## Calculated bulk modulus, mean nearest-neighbour distance and longitudinal speed of sound of crystals of space group P-42m

For each of 10 crystals of space group P-42m, the table gives the bulk modulus, mean nearest-neighbour distance and longitudinal speed of sound, computed with PET-OMat-S using the UPET 0.3.1 code.

| crystal | bulk modulus (GPa) | mean nearest-neighbour distance (Å) | longitudinal speed of sound (km/s) |
|---|---|---|---|
| Li2HgI4 | 11 | 2.8043 | 1.929 |
| Al5In3Au4 | 81 | 2.6708 | 3.654 |
| AlIn7P8 | 61 | 2.5194 | 4.907 |
| SrLiAl2InP4 | 54 | 2.4814 | 4.890 |
| Si2Ge5C | 81 | 2.2267 | 5.773 |
| YAl2InN4 | 145 | 2.0142 | 6.834 |
| AlGaIn2N4 | 145 | 1.9981 | 6.552 |
| YAl2GaN4 | 154 | 1.9864 | 7.271 |
| ScAl2InN4 | 155 | 1.9847 | 7.622 |
| ScGaB2N4 | 216 | 1.7449 | 8.027 |

ScGaB2N4 has the highest bulk modulus in the table, 216 GPa, and Li2HgI4 the lowest bulk modulus, 11 GPa. A higher bulk modulus tends to go with a higher longitudinal speed of sound in this table. One pair that breaks the pattern is Al5In3Au4 and AlIn7P8. Although Al5In3Au4 has a higher bulk modulus (81 GPa, compared with 61 GPa for AlIn7P8), its longitudinal speed of sound is lower (3.654 km/s, compared with 4.907 km/s). If the table is split in two, the 5 crystals that contain nitrogen average 163 GPa in bulk modulus, while the remaining ones average 58 GPa.